Germanium-doped crystals that contain arsenic: distance to the site's neighbours, substitution energy and change in volume per atom

This entry covers 11 germanium-doped crystals that contain arsenic. Their distance to the site's neighbours, substitution energy and change in volume per atom come from SevenNet-l3i5 calculations run in SevenNet 0.13.0.

```
crystal      crystal structure                      defect  mean distance to neighbours (Å)  substitution energy (eV)  change in volume (%)
Sr2Sc2As2C               P-6m2  Ge-doped, cell of 28 atoms                             2.71                      −0.6                 6.587
In2BAs2P                 I-4m2  Ge-doped, cell of 30 atoms                             2.66                      −1.5                 2.885
AlGaIn2As4                 R3m  Ge-doped, cell of 32 atoms                             2.58                       1.1                 0.429
Al4Ga2As5P                P3m1  Ge-doped, cell of 36 atoms                             2.48                       1.4                 0.425
Al4In3As2P5                 Cm  Ge-doped, cell of 28 atoms                             2.58                       0.9                 0.299
ZnCdAs4                   F222  Ge-doped, cell of 24 atoms                             2.54                       0.4                 0.233
Ga4SbAsP2                 Amm2  Ge-doped, cell of 32 atoms                             2.47                       0.6                 0.176
BaCu6As2                P4/mmm  Ge-doped, cell of 36 atoms                             2.45                       0.5                 0.045
Al2SbAs                  P-4m2  Ge-doped, cell of 32 atoms                             2.50                       0.8                −0.020
CaFe2As2                I4/mmm  Ge-doped, cell of 25 atoms                             2.33                       0.3                −0.367
PbAs2O6                  P-31m  Ge-doped, cell of 27 atoms                             1.92                      −0.5                −1.860
```

The distance to the site's neighbours and the substitution energy vary largely independently of each other across the table. For the 4 crystals that contain aluminium, the mean substitution energy is 1.1 eV, while the other crystals average −0.1 eV. The highest substitution energy belongs to Ge-doped Al4Ga2As5P, and the lowest to Ge-doped In2BAs2P.